### Distance to the site's neighbours, change in volume per atom and density of states near the Fermi level of tin-doped crystals

The following table collects calculated distance to the site's neighbours, change in volume per atom and density of states near the Fermi level for 15 tin-doped crystals. We obtain them with HSE06 in the unnamed code.

```
crystal    crystal structure                      defect  mean distance to neighbours (Å)  change in volume (%)  DOS within 0.4 eV of the Fermi level (states/eV per atom)
BaMgAgGe2              I-4m2  Sn-doped, cell of 25 atoms                           2.8399                   1.8                                                        0.2
Nb3Si                  Pm-3n  Sn-doped, cell of 32 atoms                           2.9427                   1.7                                                        0.9
V5S4                    I4/m  Sn-doped, cell of 27 atoms                           2.6320                   4.3                                                        0.4
GaMo2C              P6_3/mmc  Sn-doped, cell of 32 atoms                           2.9418                   1.5                                                        0.5
Ti5Se4                  I4/m  Sn-doped, cell of 27 atoms                           2.8333                   3.0                                                        0.4
NiSi                   P2_13  Sn-doped, cell of 32 atoms                           2.5516                   2.9                                                        0.3
Si2Ge9C                 P3m1  Sn-doped, cell of 36 atoms                           2.5675                   1.8                                                        0.1
TiAl3             Cu3Au type  Sn-doped, cell of 32 atoms                           2.8707                   1.6                                                        0.5
Ti2GaN              P6_3/mmc  Sn-doped, cell of 32 atoms                           2.9059                   1.2                                                        0.3
Zr5Si3              P6_3/mcm  Sn-doped, cell of 32 atoms                           2.9937                   1.5                                                        0.4
Ti2GaC              P6_3/mmc  Sn-doped, cell of 32 atoms                           2.9689                   0.9                                                        0.2
TiS                  WC type  Sn-doped, cell of 36 atoms                           2.6287                   2.5                                                        0.2
AlPd                   P2_13  Sn-doped, cell of 32 atoms                           2.6847                   1.7                                                        0.2
Sc5Ge3              P6_3/mcm  Sn-doped, cell of 32 atoms                           3.0519                   1.3                                                        0.4
HfSi2                   Cmcm  Sn-doped, cell of 30 atoms                           2.7873                   1.8                                                        0.2
```

The change in volume per atom ranges from 0.9 % for Sn-doped Ti2GaC to 4.3 % for Sn-doped V5S4. When we move to crystals whose change in volume per atom is larger, the distance to the site's neighbours mostly becomes smaller. Compare Sn-doped Ti5Se4 with Sn-doped Si2Ge9C: the change in volume per atom is 3.0 % for Sn-doped Ti5Se4 and 1.8 % for Sn-doped Si2Ge9C, while the distance to the site's neighbours is 2.8333 Å and 2.5675 Å. So the crystal with the larger change in volume per atom here has the larger distance to the site's neighbours. Another exception comes from Sn-doped BaMgAgGe2 and Sn-doped AlPd. The change in volume per atom of Sn-doped BaMgAgGe2 is larger (1.8 % versus 1.7 %), yet Sn-doped BaMgAgGe2 has a larger distance to the site's neighbours than Sn-doped AlPd, with 2.8399 Å compared with 2.6847 Å.